**Results for point defects in crystals that contain silicon: maximum atomic spin moment and gap between filled and empty levels**

We calculated maximum atomic spin moment and gap between filled and empty levels for 8 point defects in crystals that contain silicon with HSEsol. The unnamed code was used for all runs. The results are listed below. The geometries used here come from a prior PBEsol relaxation.

```
crystal	crystal structure	defect	max. spin moment of an atom (μB)	gap between filled and empty levels (eV)
SiGeSn2O8	P2/m	Sn vacancy, cell of 47 atoms	0.70	0.29
SiGe5N8	Cc	Ge vacancy (site 3 of 5), cell of 27 atoms	0.67	1.08
SiO2	rutile	12.5% N, +1% biaxial strain in the (001) plane	0.61	2.00
LuScSi2O7	C2	Ga-doped, cell of 44 atoms	0.54	0.44
ThHfSi2O8	I-4m2	N-doped, cell of 36 atoms	0.50	0.00
Li4Cd2SiGeO8	Pm	Cd vacancy (site 1 of 2), cell of 31 atoms	0.46	0.53
Si3CO8	C2	Al-doped, cell of 48 atoms	0.25	0.36
K2SiF6	Fm-3m	F vacancy, cell of 35 atoms	0.09	2.74
```

We find no clear trend of the maximum atomic spin moment with the gap between filled and empty levels in this set. The F vacancy in K2SiF6 and N-doped ThHfSi2O8 mark the two ends of the gap between filled and empty levels range. The value is 2.74 eV for the F vacancy in K2SiF6 and 0.00 eV for N-doped ThHfSi2O8.